Calculated lattice parameter a and density of crystals of the CsCl type

Listed are 14 crystals of the CsCl type together with their lattice parameter a and density. The numbers come from calculations with PBE, run in VASP. No calculation is behind the mean atomic mass. It is fixed by the composition given in the formula.

| crystal | a (Å) | mean atomic mass (u) | density (g/cm³) |
|---|---|---|---|
| MgW | 3.243 | 104 | 10.1 |
| CoSn | 3.151 | 89 | 9.4 |
| GaCo | 2.882 | 64 | 8.9 |
| ZnAg | 3.184 | 87 | 8.9 |
| CaTa | 3.674 | 111 | 7.4 |
| BaBi | 4.342 | 173 | 7.0 |
| TiFe | 2.951 | 52 | 6.7 |
| TiNi | 3.010 | 53 | 6.5 |
| GaAs | 3.372 | 72 | 6.3 |
| AsO | 2.905 | 45 | 6.2 |
| LiAg | 3.191 | 57 | 5.9 |
| BaTe | 4.264 | 132 | 5.7 |
| SrV | 3.990 | 69 | 3.6 |
| NaB | 3.143 | 17 | 1.8 |

Of all entries, BaBi has the largest lattice parameter a (4.342 Å) and GaCo has the smallest lattice parameter a (2.882 Å). Looking down the table, you will see that a larger lattice parameter a mostly comes with a higher mean atomic mass, although not in every case. There are exceptions, GaCo among them. Its mean atomic mass (64 u) is higher than that of NaB (17 u), while its lattice parameter a (2.882 Å) is smaller than that of NaB (3.143 Å). The same kind of exception appears for MgW and SrV. The mean atomic mass of MgW is higher (104 u against 69 u for SrV), and still its lattice parameter a is smaller, with 3.243 Å compared with 3.990 Å.